Crystals that contain zirconium and their density, volume per atom and minimum direct gap

The table lists the density, volume per atom and minimum direct gap of 7 crystals that contain zirconium, calculated with RPBE in SIESTA. The mean atomic mass is included for reference. It is derived from the formula rather than from the calculations.

| crystal | density (g/cm³) | volume per atom (Å³) | minimum direct gap (eV) | mean atomic mass (u) |
|---|---|---|---|---|
| Zr3Hf2O10 (R-3m) | 7.7 | 11.341 | 3.65 | 52.71 |
| ZrHfO4 (Pban) | 7.9 | 11.752 | 4.28 | 55.62 |
| Sr2ZrTiO6 (P4/mmm) | 5.0 | 13.700 | 2.15 | 41.03 |
| Ba2ZrTiO6 (P4/mmm) | 5.9 | 14.423 | 2.22 | 50.97 |
| SrZrO3 (I4/mcm) | 5.2 | 14.514 | 3.59 | 45.37 |
| ZrTiSn2O6 (Amm2) | 5.1 | 15.366 | 1.72 | 47.25 |
| MgZrF6 (Fm-3m) | 2.8 | 17.145 | 6.56 | 28.69 |

Minimum direct gap and density do not appear to be related in any clear way here.